For 14 crystals of space group Pm-3m, the density and volume per atom were calculated with PBE using the unnamed plane-wave code and are given below. The mean atomic mass follows from the composition and is therefore not a calculated result.

```
crystal,density (g/cm³),volume per atom (Å³),mean atomic mass (u)
ReF4,7.2,12,52.4
Sc6WS,4.6,22,60.7
Ta3BeAl,9.5,20,115.8
La3B2,5.3,27,87.7
TiH6,2.6,5,7.7
Rb4Br3,2.5,55,83.1
Ge,6.1,20,72.6
EuBe4,4.5,14,37.6
Ta2H3,13.3,9,73.0
Yb,7.4,39,173.1
Mg3ZrN3,3.8,13,29.5
Sc4Ta,5.2,23,72.2
H,0.5,3,1.0
Na4HF3,2.4,13,18.7
```

As a rule, crystals whose mean atomic mass is higher also have a larger volume per atom. An exception is formed by Ta2H3 and EuBe4: Ta2H3 has the higher mean atomic mass (73.0 u against 37.6 u), yet its volume per atom is smaller (9 Å³ against 14 Å³).

A mean volume per atom of 8 Å³ is found for the 4 crystals that contain hydrogen. The others average 24 Å³. Among the crystals listed, Rb4Br3 has the largest volume per atom, at 55 Å³, and H the smallest, at 3 Å³.